Computed lattice parameter a and maximum zone-centre phonon frequency without LO shift of crystals with the rock-salt structure

Calculations with PBEsol in CP2K supplied the lattice parameter a and maximum zone-centre phonon frequency without LO shift shown here for 15 crystals with the rock-salt structure.

| crystal | a (Å) | max. phonon at Γ, no LO shift (cm⁻¹) |
|---|---|---|
| LaSb | 6.4960 | 131.64 |
| InTe | 6.1888 | 88.05 |
| LaSe | 6.0558 | 186.17 |
| SnSe | 6.0303 | 40.81 |
| ScTe | 5.8194 | 212.17 |
| CdSe | 5.6551 | 97.93 |
| CdS | 5.4193 | 141.54 |
| InC | 4.7941 | 347.38 |
| CdO | 4.7203 | 250.44 |
| ZrC | 4.6886 | 439.71 |
| InN | 4.6791 | 266.78 |
| TaO | 4.4299 | 162.16 |
| VO | 4.1391 | 248.40 |
| VC | 4.1288 | 571.01 |
| VN | 4.0854 | 394.42 |

Sorting by lattice parameter a shows a tendency: the larger the lattice parameter a, the lower the maximum zone-centre phonon frequency without LO shift, with some departures. For InC (lattice parameter a 4.7941 Å, maximum zone-centre phonon frequency without LO shift 347.38 cm⁻¹) and TaO (lattice parameter a 4.4299 Å, maximum zone-centre phonon frequency without LO shift 162.16 cm⁻¹), the tendency fails: the larger lattice parameter a belongs to InC, yet its maximum zone-centre phonon frequency without LO shift is higher. The comparison of LaSb with SnSe runs against the tendency too: lattice parameter a is 6.4960 Å for LaSb and 6.0303 Å for SnSe, so LaSb has the larger lattice parameter a, but maximum zone-centre phonon frequency without LO shift is 131.64 cm⁻¹ for LaSb and 40.81 cm⁻¹ for SnSe, which makes it higher for LaSb. VO and VC have nearly the same lattice parameter a (4.1391 Å and 4.1288 Å) but clearly different maximum zone-centre phonon frequency without LO shift: 248.40 cm⁻¹ against 571.01 cm⁻¹.